### A table of density, volume per atom, Fermi velocity and density of states near the Fermi level for crystals that contain aluminium

Below are the density, volume per atom, Fermi velocity and density of states near the Fermi level of 9 crystals that contain aluminium. All values were calculated with PBE in Quantum ESPRESSO.

| crystal | structure | density (g/cm³) | volume per atom (Å³) | mean Fermi velocity (×10⁵ m/s) | DOS within 0.2 eV of the Fermi level (states/eV per atom) |
|---|---|---|---|---|---|
| AlAu2 | I4/mmm | 13.848 | 16.8 | 11.432 | 0.24 |
| AlCu2Ag | Heusler | 7.681 | 14.2 | 12.344 | 0.27 |
| AlCoNiCu | F-43m | 7.375 | 11.7 | 2.236 | 1.29 |
| Al2W | antifluorite | 6.944 | 19.0 | 3.764 | 1.15 |
| AlMo2 | fluorite | 6.871 | 17.6 | 3.321 | 1.28 |
| TiAlCoAg | P4mm | 6.853 | 14.6 | 2.774 | 0.86 |
| NbAl | I4_1/amd | 5.879 | 16.9 | 4.289 | 0.57 |
| VAlC2 | R-3m | 4.567 | 9.3 | 5.125 | 0.26 |
| AlSbP2 | P-4m2 | 3.457 | 25.3 | 5.003 | 0.34 |

No clear connection between the density and the volume per atom can be seen in this table. The density of a crystal follows from two quantities: the mean atomic mass and the volume per atom. Dividing the first, in u, by the second, in Å³, and multiplying by 1.6605 gives g/cm³.